# Computed work function, surface energy and density of states near the Fermi level for a set of films that contain tungsten

For 7 films that contain tungsten, the work function, surface energy and density of states near the Fermi level were calculated with PBE in Quantum ESPRESSO 7.5. The values are given below.

| crystal | crystal structure | film | work function (eV) | surface energy (J/m²) | DOS within 0.2 eV of the Fermi level (states/eV per atom) |
|---|---|---|---|---|---|
| GaW4S8(001) | F-43m | 9.8 Å | 4.62 | 0.40 | 0.4 |
| TaWO4(010) | Cmmm | 3.6 Å | 5.09 | 1.32 | 0.5 |
| WSiGe(110) | I4mm | 6.9 Å | 4.36 | 1.90 | 0.7 |
| WMo3N2(010) | Imm2 | 8.5 Å | 4.00 | 2.00 | 0.6 |
| TiWN(11-20) | P3m1 | 7.5 Å | 3.62 | 2.68 | 0.7 |
| TaW2Mo2(010) | Fmm2 | 4.5 Å | 4.55 | 2.84 | 1.1 |
| TiW2(100) | Fmmm | 6.3 Å | 3.89 | 3.16 | 1.3 |

A higher surface energy tends to go with a higher density of states near the Fermi level, though not in every case. Against the tendency, the density of states near the Fermi level of WMo3N2(010) is lower than that of WSiGe(110) (0.6 states/eV per atom against 0.7 states/eV per atom), although WMo3N2(010) has the higher surface energy (2.00 J/m² against 1.90 J/m²). The surface energy ranges from 0.40 J/m² for GaW4S8(001) to 3.16 J/m² for TiW2(100).